This exercise uses 12 crystals that contain sulfur. Their mean nearest-neighbour distance, band gap and formation energy come from calculations with PBE+D3 in GPAW. Unlike the other values, the mean atomic mass follows directly from the formula.

| crystal | structure | mean atomic mass (u) | mean nearest-neighbour distance (Å) | band gap (eV) | formation energy (eV/atom) |
|---|---|---|---|---|---|
| ZnS | P6_3mc | 48.7 | 2.33 | 2.20 | -0.8971 |
| Ga2SeS | P3m1 | 62.6 | 2.42 | 1.07 | -0.6622 |
| Be2CdHgS4 | P3m1 | 57.4 | 2.21 | 1.19 | -0.6589 |
| GaInS2 | P-6m2 | 62.2 | 2.45 | 0.98 | -0.6567 |
| CdS | rock salt | 72.2 | 2.72 | 0.24 | -0.6408 |
| Ga4Se3S | P3m1 | 68.5 | 2.45 | 0.85 | -0.6339 |
| GaInSeS | R3m | 73.9 | 2.51 | 0.71 | -0.6119 |
| Zn4Te2SeS | P-42m | 78.5 | 2.45 | 1.00 | -0.5723 |
| SnS2 | Fd-3m | 60.9 | 2.59 | 1.14 | -0.4950 |
| Ga4Te3S | P3m1 | 86.7 | 2.53 | 0.49 | -0.4139 |
| GeSeS | C2/m | 61.2 | 2.46 | 0.00 | -0.2257 |
| SnS2 | P6_3/mmc | 60.9 | 2.63 | 0.00 | -0.2147 |

As a rule, the mean nearest-neighbour distance is smaller in the crystals whose band gap is larger. The rule is not strict. SnS2 (Fd-3m) has a larger band gap than Ga4Se3S (1.14 eV against 0.85 eV). Yet its mean nearest-neighbour distance is larger: 2.59 Å against 2.45 Å.